## Computed surface energy and mean nearest-neighbour distance of films that contain cobalt

This table records the calculated surface energy and mean nearest-neighbour distance for 10 films that contain cobalt. All calculations were done with CHGNet 0.3.0 in the chgnet package.

| crystal | crystal structure | film | surface energy (J/m²) | mean nearest-neighbour distance (Å) |
|---|---|---|---|---|
| Sc3CoC4(100) | Immm | 6.8 Å | 1.163 | 1.83 |
| CoSbS(100) | Pmn2_1 | 7.2 Å | 0.640 | 2.24 |
| MnCoSi(100) | Pnma | 5.7 Å | 1.301 | 2.29 |
| Co2Si(001) | Pnma | 7.0 Å | 1.825 | 2.30 |
| Co2SiGe(100) | P2_1 | 18.1 Å | 0.744 | 2.32 |
| CoNiAs2(001) | Pnnm | 5.4 Å | 0.887 | 2.34 |
| AlCo(11-20) | WC type | 8.1 Å | 1.572 | 2.34 |
| TiCoSi(10-10) | P-62m | 20.6 Å | 1.745 | 2.41 |
| Al2CoIr(110) | P4/mmm | 4.1 Å | 1.208 | 2.47 |
| CoAg(11-20) | WC type | 4.1 Å | 0.909 | 2.50 |

Of the crystals in the table, CoAg(11-20) had the largest mean nearest-neighbour distance, at 2.50 Å, and Sc3CoC4(100) the smallest mean nearest-neighbour distance, at 1.83 Å. The mean nearest-neighbour distance did not follow the surface energy in any clear way across these crystals.